### Table: band gap, density and mean nearest-neighbour distance, crystals that contain lithium

Table of band gap, density and mean nearest-neighbour distance, calculated with PBE+D3(BJ)-ATM in the unnamed plane-wave code, covering 6 crystals that contain lithium. The mean atomic mass is not a calculated result but follows from the formula.

```
crystal  structure  band gap (eV)  mean atomic mass (u)  density (g/cm³)  mean nearest-neighbour distance (Å)
LiAg3     P6_3/mmc           0.00                  82.6              8.4                                2.812
NaLiTe2       P3m1           0.00                  71.3              4.3                                2.946
NaLiSe2       P3m1           0.30                  47.0              3.6                                2.647
LiScS2        R-3m           1.39                  29.0              2.8                                2.570
NaLiO2        P3m1           1.93                  15.5              2.5                                1.897
NaLiS2        P3m1           1.14                  23.5              2.1                                2.439
```

In crystals whose mean nearest-neighbour distance is larger, the mean atomic mass is mostly higher. Compare NaLiTe2 with LiAg3: NaLiTe2 has the larger mean nearest-neighbour distance (2.946 Å against 2.812 Å) but the lower mean atomic mass (71.3 u against 82.6 u). Range of mean nearest-neighbour distance: from 1.897 Å for NaLiO2 up to 2.946 Å for NaLiTe2. Calculated with PBE+D3(BJ)-ATM, band gaps usually come out smaller than in measurement.